Calculations with PET-OMat-S in UPET give the mean nearest-neighbour distance, elastic constant C44, maximum zone-centre phonon frequency without LO shift and elastic constant C13 of 16 crystals of space group P4/nmm. The table collects the results.

| crystal | mean nearest-neighbour distance (Å) | C44 (GPa) | max. phonon at Γ, no LO shift (cm⁻¹) | C13 (GPa) |
|---|---|---|---|---|
| SmBiTe | 3.207 | 21.07 | 119.2 | 22.26 |
| ZrInCuBi | 2.907 | 19.59 | 173.4 | 69.44 |
| InAgSe2 | 2.760 | 7.79 | 184.7 | 41.40 |
| CaMnZn | 2.766 | 23.62 | 192.6 | 28.53 |
| LaZn2SnAs | 2.759 | 9.96 | 201.4 | 46.44 |
| YTiSn | 2.982 | 35.80 | 215.6 | 45.02 |
| HfBrCl | 2.793 | 51.90 | 241.6 | 31.23 |
| CoAg | 2.565 | 52.59 | 243.2 | 103.83 |
| SrCoAgAs2 | 2.624 | 43.50 | 250.3 | 57.15 |
| NiPd | 2.526 | 102.57 | 255.3 | 159.73 |
| SrClF | 2.721 | 23.26 | 295.6 | 35.13 |
| TiVGe | 2.589 | 76.61 | 305.9 | 92.31 |
| YMnAl | 2.693 | 20.33 | 324.1 | 48.44 |
| CoWAs | 2.370 | 72.44 | 326.3 | 156.43 |
| YMnC | 2.257 | 42.78 | 527.2 | 51.65 |
| LiScCoH5 | 1.721 | 26.71 | 1776.6 | 22.42 |

Among these crystals, the maximum zone-centre phonon frequency without LO shift of LiScCoH5 is highest, namely 1776.6 cm⁻¹. That of SmBiTe is lowest, namely 119.2 cm⁻¹. Crystals with a larger mean nearest-neighbour distance tend to have a lower maximum zone-centre phonon frequency without LO shift. The rule is not strict. YTiSn is an exception. Its mean nearest-neighbour distance is larger than that of InAgSe2 (2.982 Å against 2.760 Å). Yet its maximum zone-centre phonon frequency without LO shift, 215.6 cm⁻¹, is higher than that of InAgSe2, 184.7 cm⁻¹. Of the crystals listed, 4 contain cobalt. Their mean maximum zone-centre phonon frequency without LO shift is 649.1 cm⁻¹. The mean for the remainder is 253.1 cm⁻¹.